The table below gives the net spin moment per atom and mean nearest-neighbour distance of 7 crystals that contain bismuth, all calculated with PBEsol in VASP 6.6.1. Whether all of these crystals can be made is not something calculations like these can settle. Some of them exist only on paper.

| crystal | structure | net moment per atom (μB) | mean nearest-neighbour distance (Å) |
|---|---|---|---|
| FeNiBi2 | Cmmm | 0.6 | 2.70 |
| MnGaFeBi | Pmn2_1 | 1.2 | 2.55 |
| GdBi2ClO4 | P4/mmm | 0.9 | 2.39 |
| Ca2RuBiO6 | Fm-3m | 0.3 | 2.16 |
| Sc2FeBiO6 | R3 | 0.5 | 2.05 |
| MnCoBi2O6 | P4mm | 0.4 | 1.99 |
| NiSiBi2O6 | R3 | 0.2 | 1.94 |

Broadly, the larger the net spin moment per atom, the larger the mean nearest-neighbour distance, though the rule is not strict. MnGaFeBi has a larger net spin moment per atom than FeNiBi2 (1.2 μB against 0.6 μB), but its mean nearest-neighbour distance, 2.55 Å, is smaller than that of FeNiBi2, 2.70 Å. FeNiBi2 has the largest mean nearest-neighbour distance in the table, at 2.70 Å, and NiSiBi2O6 the smallest, at 1.94 Å.